# Table of mean nearest-neighbour distance and density for crystals of two elements

The following mean nearest-neighbour distance and density of 10 crystals of two elements were calculated with SevenNet at the SevenNet-0+D3(BJ) level. The mean atomic mass is not a calculated result but follows from the formula.

```
crystal	structure	mean atomic mass (u)	mean nearest-neighbour distance (Å)	density (g/cm³)
CsI	rock salt	130	3.8431	3.80
SbI3	R-3	126	3.0254	5.14
HgCl	I4/mmm	118	2.4583	7.03
HgS	P3_221	116	2.4173	8.05
Sr2Si	Pnma	68	3.1908	3.51
Ru2Si3	Pbcn	57	2.3446	7.00
MoS2	R3m	53	2.4025	5.17
Ca2Si	antifluorite	36	3.0582	2.04
CS2	Pbcn	25	1.5544	1.46
SiO2	C2	20	1.6245	1.94
```

CsI has the largest mean nearest-neighbour distance in the table (3.8431 Å), and CS2 has the smallest mean nearest-neighbour distance (1.5544 Å). The mean atomic mass tends to follow the mean nearest-neighbour distance: a larger mean nearest-neighbour distance usually comes with a higher mean atomic mass. The tendency does not hold for Ca2Si and HgS. With a larger mean nearest-neighbour distance (3.0582 Å against 2.4173 Å), Ca2Si still has a lower mean atomic mass (36 u against 116 u).